Table of Young's modulus, mean nearest-neighbour distance and elastic constant C44 for crystals that contain tungsten

The table below lists the Young's modulus, mean nearest-neighbour distance and elastic constant C44 of 6 crystals that contain tungsten, calculated with PET-MAD-S 1.6 in UPET 0.3.1.

```
crystal      structure  Young's modulus (GPa)  mean nearest-neighbour distance (Å)  C44 (GPa)
WO3             P4/nmm                 214.98                                1.815      53.32
Li2WGeO6          P4/m                 272.44                                1.973      89.54
WC           rock salt                 334.14                                2.179      65.21
AlW6SiC4         P-6m2                 298.69                                2.225     146.33
WSiGe             I4mm                 358.52                                2.622     151.89
Zr2Ti2NbWN6       P3m1                 244.25                                2.179     164.76
```

The largest mean nearest-neighbour distance in the table belongs to WSiGe, with 2.622 Å. The smallest belongs to WO3, with 1.815 Å. A higher Young's modulus mostly goes with a larger mean nearest-neighbour distance in this table. The trend does not hold for every pair. Li2WGeO6 has the higher Young's modulus (272.44 GPa against 244.25 GPa), yet its mean nearest-neighbour distance is smaller than that of Zr2Ti2NbWN6 (1.973 Å against 2.179 Å).